**Results for crystals that contain samarium: degrees of spin polarisation near the Fermi level**

The table lists 12 crystals that contain samarium with their degrees of spin polarisation near the Fermi level. We calculated these values with PBEsol, using VASP. The mean atomic mass column requires no calculation. The formula alone determines it.

```
crystal,structure,mean atomic mass (u),degree of spin polarisation (%)
SmScIr4,F-43m,160.7,73.73
SmCo2Ge2,I4/mmm,82.7,73.45
SmCoAsF,P4/nmm,75.8,85.90
SmAgO2,P6_3/mmc,72.6,100.00
Sm2CuS4,I4/mmm,70.4,89.45
SmClO,P4/nmm,67.3,100.00
NaSmNi4Si2,P-6m2,58.0,66.21
SmTi2AlN,P4/mmm,57.4,59.84
KSmO2,P6_3/mmc,55.4,95.58
SmCuO3,cubic perovskite,52.4,85.41
SmNiO3,cubic perovskite,51.4,87.04
NaSmO2,P6_3/mmc,51.3,99.74
```

SmScIr4 and SmCo2Ge2 nearly match in degree of spin polarisation near the Fermi level (73.73 % against 73.45 %). In mean atomic mass they differ clearly (160.7 u against 82.7 u). In this set, the mean atomic mass does not follow the degree of spin polarisation near the Fermi level in any clear way. The 6 crystals that contain oxygen have a mean degree of spin polarisation near the Fermi level of 94.63 %. The remaining crystals average 74.76 %.